Lattice parameter c and volume per atom for a set of crystals of space group I-42d that contain antimony

The table below lists the lattice parameter c and volume per atom of 10 crystals of space group I-42d that contain antimony, calculated with PBEsol in the unnamed code. Unlike the other columns, the mean atomic mass comes straight from the formula and not from the calculations.

```json
[
  {"crystal": "Ga2SbP", "c (Å)": 11.4512, "mean atomic mass (u)": 73, "volume per atom (Å³)": 23.9},
  {"crystal": "MgSiSb2", "c (Å)": 11.7310, "mean atomic mass (u)": 74, "volume per atom (Å³)": 29.9},
  {"crystal": "GaAlSb2", "c (Å)": 12.2693, "mean atomic mass (u)": 85, "volume per atom (Å³)": 28.9},
  {"crystal": "MgGeSb2", "c (Å)": 12.0774, "mean atomic mass (u)": 85, "volume per atom (Å³)": 31.1},
  {"crystal": "BeSnSb2", "c (Å)": 12.1239, "mean atomic mass (u)": 93, "volume per atom (Å³)": 27.6},
  {"crystal": "ZnGeSb2", "c (Å)": 12.1140, "mean atomic mass (u)": 95, "volume per atom (Å³)": 28.1},
  {"crystal": "InAlSb2", "c (Å)": 12.6448, "mean atomic mass (u)": 96, "volume per atom (Å³)": 31.7},
  {"crystal": "Ti2GaPt2Sb", "c (Å)": 12.0813, "mean atomic mass (u)": 113, "volume per atom (Å³)": 18.5},
  {"crystal": "Hf2AlPt2Sb", "c (Å)": 12.4602, "mean atomic mass (u)": 149, "volume per atom (Å³)": 20.2},
  {"crystal": "Hf2InPt2Sb", "c (Å)": 12.6534, "mean atomic mass (u)": 164, "volume per atom (Å³)": 21.0}
]
```

Of all crystals in the table, Hf2InPt2Sb has the largest lattice parameter c (12.6534 Å), and Ga2SbP has the smallest lattice parameter c (11.4512 Å). As a tendency, a crystal with a larger lattice parameter c also has a higher mean atomic mass. GaAlSb2 and Ti2GaPt2Sb go against this tendency. The lattice parameter c is 12.2693 Å for GaAlSb2 and 12.0813 Å for Ti2GaPt2Sb, so it is larger for GaAlSb2, but the mean atomic mass of GaAlSb2 is lower: 85 u compared with 113 u. Averaged over the 3 crystals that contain aluminium, the lattice parameter c comes to 12.4581 Å. The other crystals average 12.0332 Å.